Calculated mean nearest-neighbour distance, shear modulus and minimum optical phonon frequency of crystals of two elements

Calculations with PET-OMAD-S in UPET give the mean nearest-neighbour distance, shear modulus and minimum optical phonon frequency for the 14 crystals of two elements in the table below. Unlike the other columns, the mean atomic mass needs no calculation of this kind, since the formula alone fixes it.

| crystal | mean nearest-neighbour distance (Å) | mean atomic mass (u) | shear modulus (GPa) | min. optical phonon at Γ (cm⁻¹) |
|---|---|---|---|---|
| OsO3 (ReO3 type) | 1.8640 | 59.56 | 131 | 323.72 |
| ReO3 (ReO3 type) | 1.8740 | 58.55 | 133 | 358.28 |
| RuP2 (Pnnm) | 2.2720 | 54.34 | 116 | 165.23 |
| FeSe2 (Pnnm) | 2.3273 | 71.26 | 91 | 140.55 |
| SiGe (Pmma) | 2.3809 | 50.36 | 45 | 92.61 |
| Al2Os (I4/mmm) | 2.6019 | 81.40 | 119 | 243.26 |
| V3Cu (Cu3Au type) | 2.6080 | 54.09 | 22 | 191.00 |
| AgMo (Cmmm) | 2.6210 | 101.91 | 59 | 58.10 |
| TiMo4 (Fmmm) | 2.6887 | 86.33 | 72 | 88.35 |
| NbAl12 (Im-3) | 2.7471 | 32.05 | 35 | 122.20 |
| Ta2Nb (CdI2 type) | 2.8018 | 151.60 | 30 | 81.77 |
| TaTe4 (P4/mcc) | 2.8699 | 138.27 | 22 | 66.31 |
| PtPb4 (Ccce) | 2.8857 | 204.78 | 8 | 27.34 |
| In2Cd (antifluorite) | 2.9573 | 114.02 | 5 | 88.52 |

In most of the table, the mean nearest-neighbour distance falls as the shear modulus rises, so that a higher shear modulus tends to come with a smaller mean nearest-neighbour distance. One exception: NbAl12 has a higher shear modulus than V3Cu (35 GPa against 22 GPa), while its mean nearest-neighbour distance is larger (2.7471 Å against 2.6080 Å).